We used CP2K 2026.2 with PBE+D4 to calculate the effective electron mass, band gap and effective hole mass of 14 crystals of four elements, and the table summarizes what came out. Before the calculations, the structures were relaxed with a different method, PBEsol. The mean atomic mass listed in the table is taken from the formula rather than from the calculations.

| crystal | structure | mean atomic mass (u) | electron mass (mₑ) | band gap (eV) | hole mass (mₑ) |
|---|---|---|---|---|---|
| Ga3InC6N12 | R3 | 25.64 | 0.943 | 1.9 | 1.79 |
| GaInC3N6 | R3c | 27.69 | 0.931 | 2.1 | 1.92 |
| GaIn3C6N12 | R3 | 29.74 | 0.865 | 2.1 | 1.97 |
| Al4BSbAs4 | Imm2 | 54.02 | 0.340 | 1.0 | 0.22 |
| NaCu3Ag2Cl6 | P31m | 53.51 | 0.251 | 0.5 | 0.93 |
| Al2Cu2SeS3 | C2 | 44.53 | 0.194 | 1.5 | 0.56 |
| MgZnCd2O4 | Pm | 47.31 | 0.142 | 0.5 | 0.38 |
| Zn4Te2SeS | P1 | 78.47 | 0.110 | 1.0 | 0.22 |
| Al3GaIn8P12 | P1 | 60.04 | 0.104 | 1.1 | 0.20 |
| AlInAsP | I2_12_12_1 | 61.92 | 0.103 | 1.3 | 0.30 |
| AlGaIn4P6 | P1 | 61.82 | 0.094 | 1.0 | 0.19 |
| AlGaIn6P8 | Pm | 64.59 | 0.089 | 0.8 | 0.17 |
| AlGa3In8P12 | P1 | 63.60 | 0.081 | 0.9 | 0.17 |
| AlIn3As2P2 | Fmm2 | 72.90 | 0.055 | 0.6 | 0.13 |

As a rule, though not in every case, the crystals with a larger effective hole mass are also those with a larger effective electron mass. A counterexample is MgZnCd2O4, whose effective hole mass (0.38 mₑ) is larger than that of Al4BSbAs4 (0.22 mₑ) but whose effective electron mass (0.142 mₑ) is smaller than the value for Al4BSbAs4 (0.340 mₑ). Taken as a group, the 3 crystals that contain carbon average 1.89 mₑ in effective hole mass, against 0.32 mₑ for all other entries.